## Calculated shear modulus, mean nearest-neighbour distance, formation energy and bulk modulus of crystals that contain arsenic

Listed here are 21 crystals that contain arsenic together with their shear modulus, mean nearest-neighbour distance, formation energy and bulk modulus, each calculated with PET-MAD-S 1.6 in UPET.

<table>
<tr><th>crystal</th><th>structure</th><th>shear modulus (GPa)</th><th>mean nearest-neighbour distance (Å)</th><th>formation energy (eV/atom)</th><th>bulk modulus (GPa)</th></tr>
<tr><td>TaNb3As2N2</td><td>Cm</td><td>140</td><td>2.35</td><td>-0.83</td><td>208.77</td></tr>
<tr><td>GaB6Sb2As5</td><td>R3m</td><td>86</td><td>2.11</td><td>0.07</td><td>110.45</td></tr>
<tr><td>In4B4As3P5</td><td>Pmm2</td><td>50</td><td>2.20</td><td>0.01</td><td>93.48</td></tr>
<tr><td>Al2BAsP2</td><td>Imm2</td><td>61</td><td>2.23</td><td>-0.36</td><td>92.00</td></tr>
<tr><td>GaIn4As3N2</td><td>R3m</td><td>33</td><td>2.29</td><td>-0.12</td><td>76.88</td></tr>
<tr><td>Ga4AsP3</td><td>P-43m</td><td>47</td><td>2.38</td><td>-0.49</td><td>73.31</td></tr>
<tr><td>Al5As3P2</td><td>R3m</td><td>42</td><td>2.41</td><td>-0.66</td><td>71.90</td></tr>
<tr><td>Ga5As2P3</td><td>R3m</td><td>46</td><td>2.38</td><td>-0.48</td><td>71.74</td></tr>
<tr><td>Al5SbAsP3</td><td>R3m</td><td>40</td><td>2.41</td><td>-0.57</td><td>70.27</td></tr>
<tr><td>AlGa2As2P</td><td>Pm</td><td>43</td><td>2.41</td><td>-0.53</td><td>68.90</td></tr>
<tr><td>AlIn2As2P</td><td>I-4m2</td><td>31</td><td>2.52</td><td>-0.45</td><td>63.87</td></tr>
<tr><td>Cd2Ge2As3P</td><td>C2</td><td>30</td><td>2.44</td><td>-0.15</td><td>63.65</td></tr>
<tr><td>Al8Sb4AsP3</td><td>I-4m2</td><td>35</td><td>2.48</td><td>-0.41</td><td>61.55</td></tr>
<tr><td>AlIn5As5P</td><td>Pm</td><td>28</td><td>2.56</td><td>-0.41</td><td>58.94</td></tr>
<tr><td>Ga4Sb2AsP</td><td>Pm</td><td>38</td><td>2.46</td><td>-0.32</td><td>58.24</td></tr>
<tr><td>Al4InSb2As3</td><td>Cm</td><td>31</td><td>2.52</td><td>-0.41</td><td>57.35</td></tr>
<tr><td>AlIn3Sb3As</td><td>Pmmm</td><td>27</td><td>2.87</td><td>-0.04</td><td>55.98</td></tr>
<tr><td>ZnSnSbAs</td><td>P-4</td><td>28</td><td>2.58</td><td>-0.17</td><td>50.84</td></tr>
<tr><td>PdAsBr</td><td>P2_12_12_1</td><td>14</td><td>2.46</td><td>-0.26</td><td>49.94</td></tr>
<tr><td>Al2GaSb2As5</td><td>Cm</td><td>21</td><td>2.51</td><td>-0.16</td><td>46.35</td></tr>
<tr><td>In4Sb3As</td><td>P-43m</td><td>20</td><td>2.74</td><td>-0.26</td><td>45.77</td></tr>
</table>

The largest mean nearest-neighbour distance in the table belongs to AlIn3Sb3As, at 2.87 Å. The smallest belongs to GaB6Sb2As5, at 2.11 Å. In most cases, a crystal with a larger mean nearest-neighbour distance has a lower bulk modulus. Comparing AlIn5As5P with PdAsBr gives a counterexample. The mean nearest-neighbour distance is larger for AlIn5As5P (2.56 Å against 2.46 Å), while the bulk modulus is higher (58.94 GPa against 49.94 GPa).